**Crystals of space group R3m: minimum direct gap and mean nearest-neighbour distance**

All values in the table are calculated results: the minimum direct gap and mean nearest-neighbour distance of 8 crystals of space group R3m, obtained with PBE+D3(BJ) in VASP.

| crystal | minimum direct gap (eV) | mean nearest-neighbour distance (Å) |
|---|---|---|
| LiInPCl | 1.5 | 2.473 |
| LiInPBr | 1.3 | 2.563 |
| In2PI | 1.2 | 2.793 |
| Sb3AsTe3Se3 | 0.2 | 2.886 |
| Zn2PbI6 | 2.1 | 2.981 |
| BiSbTe2Se | 0.2 | 3.018 |
| Cd2PbI6 | 2.2 | 3.082 |
| Hg2PbI6 | 1.4 | 3.106 |

Along Zn2PbI6 2.1 eV, Cd2PbI6 2.2 eV, Hg2PbI6 1.4 eV, where one element moves down its group of the periodic table, the minimum direct gap changes direction rather than rising or falling throughout. We looked for a link between the minimum direct gap and the mean nearest-neighbour distance, but in this table there is no clear one. For the 3 crystals in the table that contain lead, the mean minimum direct gap comes to 1.9 eV. For all the others it is 0.9 eV.